Calculated maximum zone-centre phonon frequency without LO shift and volume per atom of crystals of two elements

In LAMMPS, with EAM, the maximum zone-centre phonon frequency without LO shift and volume per atom were calculated for 6 crystals of two elements, and the table reports the results. Unlike the other columns, the mean atomic mass comes from the formula rather than from the calculations.

| crystal | structure | mean atomic mass (u) | max. phonon at Γ, no LO shift (cm⁻¹) | volume per atom (Å³) |
|---|---|---|---|---|
| Ti2Mo5 | C2/m | 82 | 308 | 16.08 |
| Co5Pd | R32 | 67 | 298 | 11.84 |
| CoPt | Imm2 | 127 | 251 | 12.90 |
| AgW3 | Fm-3m | 165 | 194 | 16.64 |
| TaPd | CsCl type | 144 | 165 | 17.36 |
| TaPt | CsCl type | 188 | 127 | 17.58 |

Of all entries, TaPt shows the largest volume per atom and Co5Pd the smallest, with 17.58 Å³ and 11.84 Å³ respectively. The volume per atom and the mean atomic mass tend to rise together: crystals with a larger volume per atom mostly show a higher mean atomic mass. With a volume per atom of 16.08 Å³, Ti2Mo5 exceeds CoPt (12.90 Å³) in this respect, yet the mean atomic mass of Ti2Mo5, 82 u, is lower than that of CoPt, 127 u.